The following table holds calculated minimum direct gaps for 12 crystals that contain indium. The calculations used revPBE and were run in FLEUR MaX-R8.1. Relaxation of the crystal structures had been done with PBEsol before the present calculations. The mean atomic mass requires no calculation of the crystal. It follows from the formula alone.

```
crystal            mean atomic mass (u)  minimum direct gap (eV)
Al3InN4 (P3m1)                       31                     1.48
Sc4AlInN6 (Pm)                       34                     0.93
AlInO3 (R3c)                         38                     2.55
Sc3InN4 (P-6m2)                      38                     1.39
Al2Ga3InN6 (P3m1)                    38                     0.96
InAlN2 (P4/mmm)                      42                     2.48
ScInN2 (R3m)                         47                     1.46
Al2InAsP2 (P3m1)                     51                     1.78
GaInN2 (R3m)                         53                     0.29
La2ScInO6 (Fm-3m)                    53                     2.78
InCuW2O8 (P2)                        56                     0.71
CuInS2 (R-3m)                        61                     1.28
```

The minimum direct gap ranges from 0.29 eV for GaInN2 to 2.78 eV for La2ScInO6. No tendency connects the mean atomic mass with the minimum direct gap among these crystals. A mean minimum direct gap of 2.01 eV is found for the 3 crystals that contain oxygen, compared with 1.34 eV for the rest.